## Transverse speed of sound, minimum direct gap and mean nearest-neighbour distance for crystals of space group Pmmm: calculated values

The table below lists transverse speed of sound, minimum direct gap and mean nearest-neighbour distance for 8 crystals of space group Pmmm, all calculated with r2SCAN in VASP.

```
crystal    transverse speed of sound (km/s)  minimum direct gap (eV)  mean nearest-neighbour distance (Å)
SiGe2SnO8                              4.86                      2.4                                1.863
Si3SnO8                                5.71                      4.0                                1.800
TiSi3O8                                6.56                      1.5                                1.785
Si3GeO8                                6.50                      4.9                                1.781
Pb4TeSe2S                              1.90                      0.4                                3.048
SnSiO4                                 4.64                      2.6                                1.874
Pb4SeS3                                2.03                      0.6                                2.993
Hf2SiSnO8                              3.75                      2.6                                1.954
```

The mean nearest-neighbour distance and the transverse speed of sound tend to move in opposite directions: where the mean nearest-neighbour distance is larger, the transverse speed of sound is mostly lower. Look at TiSi3O8 and Si3GeO8 to see that the rule is not strict: TiSi3O8 has a larger mean nearest-neighbour distance (1.785 Å against 1.781 Å), but a higher transverse speed of sound (6.56 km/s against 6.50 km/s). The highest transverse speed of sound in the table belongs to TiSi3O8 (6.56 km/s), the lowest to Pb4TeSe2S (1.90 km/s).